The mean nearest-neighbour distance, density of states near the Fermi level and work function reported here for 16 films with (010) faces are calculated values. They were obtained with VASP, using PBEsol.

```
crystal         crystal structure                     film  mean nearest-neighbour distance (Å)  DOS within 0.2 eV of the Fermi level (states/eV per atom)  work function (eV)
TaCrO4(010)                  Cmmm                   13.1 Å                                1.940                                                      0.140                 5.2
CoNiRu(010)                  Pmm2                    8.9 Å                                2.431                                                      1.493                 4.9
TaWMo(010)                      –   9 Å, Ta at the surface                                2.685                                                      0.667                 4.9
TaW2Mo3(010)                 Cmm2                    9.0 Å                                2.681                                                      0.823                 4.8
FeCoB2(010)                     –   8 Å, Fe at the surface                                1.912                                                      0.773                 4.8
FeCoNi(010)                  Imm2                    8.8 Å                                2.433                                                      1.191                 4.7
Ti5Ni3Pt2(010)                  –  10 Å, Pt at the surface                                2.482                                                      1.181                 4.7
CrSb2(010)                   Pnnm                   16.9 Å                                2.672                                                      0.746                 4.6
Ni2SiGe(010)               Pmc2_1                    5.7 Å                                2.261                                                      0.627                 4.4
TiNbMo2(010)                 Imm2                    4.4 Å                                2.562                                                      1.289                 4.4
PdPtSiGe(010)              Pmc2_1                    6.1 Å                                2.420                                                      0.452                 4.4
TaWSi(010)                      –   9 Å, Ta at the surface                                2.534                                                      0.882                 4.1
TiTaAl3Co(010)               Amm2                    7.5 Å                                2.523                                                      0.770                 4.0
TiTaO4(010)                  Cmmm                    6.7 Å                                1.937                                                      0.385                 4.0
PbBi(010)                       –  13 Å, Pb at the surface                                3.189                                                      0.500                 4.0
TiSi(010)                    Cmmm                   12.4 Å                                2.618                                                      0.676                 3.6
```

Of the crystals listed, PbBi(010) has the largest mean nearest-neighbour distance (3.189 Å) and FeCoB2(010) the smallest mean nearest-neighbour distance (1.912 Å). The mean nearest-neighbour distance does not follow the work function in any clear way for these crystals.